The following table holds calculated values of the formation energy and shear modulus for 13 crystals of three elements. The calculations were done with PET-OMAD-S in UPET.

```
crystal   structure  formation energy (eV/atom)  shear modulus (GPa)
TaVB4          Immm                      -0.739                215.7
LuTi3N4       Pm-3m                      -1.780                160.4
ZrHfN2        P-6m2                      -1.927                149.3
TaNbC2           Cm                      -0.664                147.5
TaNbC2         C2/c                      -0.664                145.0
Mo6SiGe        Pm-3                      -0.288                128.9
HfTiN        Pmn2_1                      -1.410                110.0
Ti3AlB        Pm-3m                      -0.399                 85.9
Pt2AsN3        P2_1                       0.334                 74.2
Ga4P3N        P-43m                      -0.322                 55.7
Al2AsP         Pmmm                      -0.297                 42.4
TaCuW2        F-43m                       0.239                 36.4
AlIn4Sb5       Imm2                      -0.080                 20.9
```

The highest formation energy in the table is found for Pt2AsN3 (0.334 eV/atom), and the lowest for ZrHfN2 (-1.927 eV/atom). A tendency can be seen for the formation energy to be lower where the shear modulus is higher. This does not hold for TaNbC2 (Cm) and HfTiN. The shear modulus of TaNbC2 (Cm) is higher (147.5 GPa against 110.0 GPa), but its formation energy is higher, at -0.664 eV/atom against -1.410 eV/atom. A further exception is found for TaVB4 and ZrHfN2: TaVB4 has the higher shear modulus (215.7 GPa against 149.3 GPa), yet its formation energy is higher than that of ZrHfN2 (-0.739 eV/atom against -1.927 eV/atom). The 3 crystals that contain titanium have a mean formation energy of -1.196 eV/atom, and the others one of -0.441 eV/atom. A clear difference in formation energy (-1.927 eV/atom against -0.664 eV/atom) is found between ZrHfN2 and TaNbC2 (Cm), even though their shear moduli (149.3 GPa and 147.5 GPa) are close.